Table of mean nearest-neighbour distance, surface energy and work function: films with (100) faces

This table holds calculated mean nearest-neighbour distance, surface energy and work function for 9 films with (100) faces. The calculations were done in SIESTA at the RPBE level.

```
crystal,crystal structure,film,mean nearest-neighbour distance (Å),surface energy (J/m²),work function (eV)
HfWO4(100),Cmmm,10.2 Å,1.99,0.81,4.503
WMoSi4(100),C2/m,7.8 Å,2.57,2.30,4.362
ZrNiGe2(100),Pmn2_1,3.9 Å,2.54,1.06,4.117
InNi2Sb(100),Pmn2_1,5.7 Å,2.59,1.07,4.127
Si2C(100),Imm2,4.8 Å,1.96,1.72,5.056
NiSi(100),Pnma,5.1 Å,2.31,2.03,4.675
VMnO4(100),Cmmm,9.4 Å,1.86,0.55,6.263
Ti7C2N5(100),C2/m,9.4 Å,2.04,1.86,2.665
CuAg2Sn(100),Pmmn,4.7 Å,2.87,0.67,4.098
```

No crystal in the table exceeds the surface energy of WMoSi4(100), which is 2.30 J/m², and none falls below that of VMnO4(100), which is 0.55 J/m². For this set of crystals, the mean nearest-neighbour distance and the surface energy appear to vary independently of each other. WMoSi4(100) and InNi2Sb(100) have nearly the same mean nearest-neighbour distance (2.57 Å and 2.59 Å) but clearly different surface energy (2.30 J/m² and 1.07 J/m²).